Computed density and formation energy across crystals that contain tungsten

For this screening we calculated the density and formation energy of 12 crystals that contain tungsten using PBEsol as implemented in VASP, and the results are collected in the table.

\begin{tabular}{lrr}
\hline
crystal & density (g/cm³) & formation energy (eV/atom) \\
\hline
ReW2O9 (Cmmm) & 6.5 & -2.000 \\
HfW (P4/mmm) & 16.6 & 0.341 \\
CdCu2WO4 (I4mm) & 6.4 & -0.823 \\
Zr2WMo3N6 (P3m1) & 9.7 & -0.873 \\
TiTa2W2C5 (C2/m) & 13.3 & -0.445 \\
Ta4WC5 (R-3m) & 14.9 & -0.497 \\
BaWO4 (I4\_1/a) & 6.5 & -2.701 \\
ReWO6 (Fm-3m) & 7.1 & -1.926 \\
VW2Si6 (Immm) & 8.3 & -0.483 \\
Ta2W3 (C2/m) & 18.6 & -0.073 \\
TaAl2W3Mo2 (C2) & 13.2 & -0.162 \\
WMoTeO9 (P-3m1) & 5.6 & -1.674 \\
\hline
\end{tabular}

At the top of the range, the density of Ta2W3 is highest, at 18.6 g/cm³. At the bottom sits WMoTeO9, with 5.6 g/cm³. Crystals with a higher density mostly have a higher formation energy as well, though the trend is not strict. Compare ReWO6 with CdCu2WO4: the density is higher for ReWO6 (7.1 g/cm³ against 6.4 g/cm³), while the formation energy is lower (-1.926 eV/atom against -0.823 eV/atom). Close in density (6.4 g/cm³ and 6.5 g/cm³), CdCu2WO4 and BaWO4 still end up well apart in formation energy (-0.823 eV/atom and -2.701 eV/atom). Splitting the table helps here: crystals that contain oxygen (5 of them) average 6.4 g/cm³ in density, the remaining ones 13.5 g/cm³.